Table of net spin moments per atom for crystals of space group P-1

This table gives the net spin moments per atom of 18 crystals of space group P-1, as obtained from PBEsol calculations carried out in VASP. The mean atomic mass in the table is not a result of the calculations. It follows directly from the chemical formula.

```
crystal	net moment per atom (μB)	mean atomic mass (u)
V5O9	0.499	28
HfTiTaRuO8	0.083	53
CuH2SO5	0.111	20
TiVMo2O8	0.050	35
NaMnO2	0.000	27
MgMnW2O8	0.417	48
Hf2TiVO8	0.083	49
ZnCuH4S2O10	0.056	20
Zn2CuAs2O8	0.077	36
Y6CoBr10	0.059	82
LiMnO2	0.000	23
TiCuF6	0.125	28
HfTi2VO8	0.083	38
NaMn3CrO8	0.000	28
CuSnF6	0.125	37
Ir2WMoO8	0.097	66
Na2LiNi3O6	0.250	27
Na4CuPdF8	0.071	30
```

In this table, the mean atomic mass and the net spin moment per atom show no clear relation to each other. The calculations do not establish that every crystal listed can be made, and some of them exist only on paper.